# Crystals of space group I4/mmm: mean nearest-neighbour distance, formation energy and density

For 12 crystals of space group I4/mmm, the table gives the mean nearest-neighbour distance, formation energy and density as obtained from SevenNet-0 calculations carried out with SevenNet 0.13.0.

\begin{tabular}{lrrr}
\hline
crystal & mean nearest-neighbour distance (Å) & formation energy (eV/atom) & density (g/cm³) \\
\hline
In2Cu & 2.860 & 0.0635 & 7.83 \\
In2Ag & 3.050 & -0.0232 & 8.07 \\
InAu3Bi2 & 2.911 & -0.0281 & 11.91 \\
In2Au & 3.021 & -0.1020 & 10.11 \\
Hf2Ag & 3.029 & -0.1330 & 12.36 \\
NbAl3 & 2.725 & -0.4183 & 4.49 \\
CeNi2Ge2 & 2.538 & -0.6966 & 8.00 \\
La2Bi & 3.358 & -0.7602 & 7.82 \\
Na2HgO2 & 2.155 & -1.1024 & 5.70 \\
Cd3Br4F2 & 2.458 & -1.2558 & 4.08 \\
Hf2N2O & 2.027 & -2.2249 & 7.64 \\
SrPb2F6 & 2.361 & -2.7252 & 6.04 \\
\hline
\end{tabular}

The highest formation energy in the table belongs to In2Cu (0.0635 eV/atom), the lowest to SrPb2F6 (−2.7252 eV/atom). As a rule, though not always, a crystal with a higher formation energy also has a larger mean nearest-neighbour distance. An exception is found in In2Cu and La2Bi, where the crystal with the higher formation energy, In2Cu (0.0635 eV/atom against −0.7602 eV/atom), has the smaller mean nearest-neighbour distance, 2.860 Å against 3.358 Å.